Table of change in volume per atom, substitution energy, density of states near the Fermi level and distance to the site's neighbours for manganese-doped crystals that contain carbon

The change in volume per atom, substitution energy, density of states near the Fermi level and distance to the site's neighbours of 17 manganese-doped crystals that contain carbon were obtained from PBEsol calculations run in the unnamed code, and the results are tabulated here.

```
crystal,crystal structure,defect,change in volume (%),substitution energy (eV),DOS within 0.4 eV of the Fermi level (states/eV per atom),mean distance to neighbours (Å)
Hf4TiC5,R-3m,"Mn-doped, cell of 30 atoms",-1.90,3.6,0.190,2.2089
HfTi2CN2,Imm2,"Mn-doped, cell of 30 atoms",-0.25,3.5,0.376,2.1718
TiNbCN,R3m,"Mn-doped, cell of 28 atoms",-0.63,3.4,0.396,2.1492
Ti3CN2,Immm,"Mn-doped, cell of 30 atoms",-0.99,3.3,0.370,2.0905
TiC,rock salt,"Mn-doped, cell of 32 atoms",-1.04,2.6,0.190,2.1069
TaNbC2,R-3m,"Mn-doped, cell of 28 atoms",-1.19,2.5,0.378,2.1582
TiVC2,P4/mmm,"Mn-doped, cell of 32 atoms",-1.14,2.4,0.427,2.0527
Ti3VAl2C2,P3m1,"Mn-doped, cell of 32 atoms",-1.64,1.3,0.477,1.9963
Ta2Nb2C3,R3m,"Mn-doped, cell of 28 atoms",-1.49,1.2,0.393,2.0242
Ti8C5,R-3m,"Mn-doped, cell of 26 atoms",-1.55,1.2,0.494,1.9673
NbW2Mo2C5,P3m1,"Mn-doped, cell of 40 atoms",-1.06,0.9,0.297,2.1343
SiGe2C,P3m1,"Mn-doped, cell of 32 atoms",-0.02,0.6,0.170,2.1686
Nb2W2CN3,Pm,"Mn-doped, cell of 24 atoms",-0.87,0.4,0.198,2.2361
Ni3C,R-3c,"Mn-doped, cell of 32 atoms",0.35,0.1,0.612,1.8733
Al2Fe6C,P4/mmm,"Mn-doped, cell of 36 atoms",0.26,0.0,0.836,1.8863
Fe3C,Pnma,"Mn-doped, cell of 32 atoms",-0.27,-0.1,1.023,1.9583
Cr23C6,Fm-3m,"Mn-doped, cell of 29 atoms",-0.33,-0.1,0.864,2.0503
```

Crystals with a higher density of states near the Fermi level mostly had a smaller distance to the site's neighbours. The tendency did not hold for Mn-doped HfTi2CN2 and Mn-doped TiC. Mn-doped HfTi2CN2 had a density of states near the Fermi level of 0.376 states/eV per atom and a distance to the site's neighbours of 2.1718 Å, while Mn-doped TiC had 0.190 states/eV per atom and 2.1069 Å, so the higher density of states near the Fermi level came with the larger distance to the site's neighbours. The largest distance to the site's neighbours in the table, 2.2361 Å, was found for Mn-doped Nb2W2CN3. The smallest, 1.8733 Å, was found for Mn-doped Ni3C. Averaged over the 4 crystals that contain nitrogen, the distance to the site's neighbours was 2.1619 Å. For the rest it was 2.0450 Å.

The defects carried no charge. Their energies referred to exchange of atoms with the pure elements.